For 10 crystals of space group Cm, the minimum optical phonon frequency and maximum zone-centre phonon frequency without LO shift were calculated with PBEsol, using the unnamed code, and are listed in the table.

| crystal | min. optical phonon at Γ (cm⁻¹) | max. phonon at Γ, no LO shift (cm⁻¹) |
|---|---|---|
| In3Sn | 34.80 | 159.31 |
| Cd2PbTe2Se | 12.87 | 175.72 |
| Bi2Sb2Te5S | 27.25 | 211.52 |
| In3Ag5Se4 | -34.11 | 234.99 |
| In3SbAsP | 43.67 | 303.29 |
| AlIn2BiAs2 | 30.65 | 335.46 |
| Si7Ge4Pb | 33.60 | 476.74 |
| Si5Ge3 | 75.55 | 486.88 |
| ScGaO3 | 63.08 | 729.80 |
| LaScTa2O8 | 64.67 | 892.64 |

At 892.64 cm⁻¹, the maximum zone-centre phonon frequency without LO shift of LaScTa2O8 is the highest in the set. At the other end is In3Sn, with 159.31 cm⁻¹. As a rule, the maximum zone-centre phonon frequency without LO shift is higher where the minimum optical phonon frequency is higher, though the trend is not strict. The trend does not hold for In3Sn and In3Ag5Se4. Although In3Sn has a higher minimum optical phonon frequency (34.80 cm⁻¹ versus -34.11 cm⁻¹), its maximum zone-centre phonon frequency without LO shift is lower, at 159.31 cm⁻¹ compared with 234.99 cm⁻¹. Of the crystals listed, 4 contain indium. Their mean maximum zone-centre phonon frequency without LO shift is 258.26 cm⁻¹, compared with 495.55 cm⁻¹ for the others.

When reading the phonon frequencies in this table, treat a negative value as an imaginary frequency. It indicates that this form of the structure is not stable.